**Crystals of space group P3m1 and their Poisson's ratio and elastic constant C33**

Here are 10 crystals of space group P3m1. The columns show Poisson's ratio and elastic constant C33. These are calculated values. The method is PET-OMAD-S, and the program is UPET 0.3.1.

| crystal | Poisson's ratio | C33 (GPa) |
|---|---|---|
| GaInSbP3 | 0.3746 | 59 |
| MgZnHgTe3 | 0.3516 | 73 |
| AlIn5Sb4P2 | 0.3119 | 94 |
| Ga2InSbAs2 | 0.2789 | 107 |
| Zn3CdSe4 | 0.3225 | 113 |
| Si3Ge3Sn2 | 0.2940 | 126 |
| AlGa2P3 | 0.2668 | 157 |
| ZrHf2CN2 | 0.2344 | 399 |
| Zr2VCN2 | 0.2523 | 409 |
| GaBN2 | 0.2742 | 646 |

The Poisson's ratio and the elastic constant C33 tend to move in opposite directions. A higher Poisson's ratio usually comes with a lower elastic constant C33. GaBN2 and ZrHf2CN2 break this trend. GaBN2 has the higher Poisson's ratio of the two, 0.2742 against 0.2344. Yet its elastic constant C33 is higher: 646 GPa against 399 GPa.